Maximum atomic spin moment and band gap of crystals of space group I-4 from calculation

The following table reports calculated maximum atomic spin moment and band gap for 6 crystals of space group I-4, obtained with PBE in SIESTA. The mean atomic mass listed in the table is not a calculated quantity but follows directly from the chemical formula.

| crystal | mean atomic mass (u) | max. spin moment of an atom (μB) | band gap (eV) |
|---|---|---|---|
| LiMnPO4 | 22.41 | 4.6 | 2.73 |
| LiMnAsO4 | 28.69 | 4.5 | 1.49 |
| BaCoSnSe4 | 90.12 | 2.4 | 0.41 |
| BaCoSnS4 | 63.32 | 2.3 | 0.45 |
| BaCoSnTe4 | 117.91 | 2.3 | 0.00 |
| ZrHfTiNbO8 | 44.87 | 0.4 | 0.00 |

With a maximum atomic spin moment of 4.6 μB, LiMnPO4 stands at the upper end of the range, while ZrHfTiNbO8, at 0.4 μB, marks the lower end. A larger maximum atomic spin moment is, for most of the crystals, accompanied by a larger band gap. Comparing BaCoSnSe4 and BaCoSnS4 shows a deviation from this behaviour, since BaCoSnSe4 combines a larger maximum atomic spin moment (2.4 μB against 2.3 μB) with a band gap that is smaller (0.41 eV against 0.45 eV). Along the series BaCoSnS4 2.3 μB, BaCoSnSe4 2.4 μB, BaCoSnTe4 2.3 μB, in which a single element is replaced by the next member down its group, the maximum atomic spin moment does not change monotonically.